For 9 crystals that contain bromine I calculated the minimum direct gaps with r2SCAN, running the calculations in Quantum ESPRESSO 7.5. The table lists the results. I took the crystal structures as relaxed with PBE and did not relax them again. The mean atomic mass is not a result of the calculations. It follows directly from each formula.

```
crystal,structure,mean atomic mass (u),minimum direct gap (eV)
CsKPdBr4,Pmmm,85.43,1.5
K4P3Br3,Cm,48.90,2.1
AuBr,I4_1/amd,138.44,2.2
Mg2PBr,P3m1,39.87,2.4
K2IBr,P4/mmm,71.25,4.0
Rb2IBr,P4/mmm,94.44,4.0
Cs2IBr,P4/mmm,118.16,4.4
K3BrCl2,P-6m2,44.68,4.8
CsSrBr3,P1,92.05,5.0
```

Of all the crystals here, CsSrBr3 has the largest minimum direct gap (5.0 eV) and CsKPdBr4 the smallest minimum direct gap (1.5 eV). In this table I see no clear relation between the minimum direct gap and the mean atomic mass. I split the table into the 3 crystals that contain iodine and the others. The mean minimum direct gap is 4.1 eV for the first group and 3.0 eV for the second.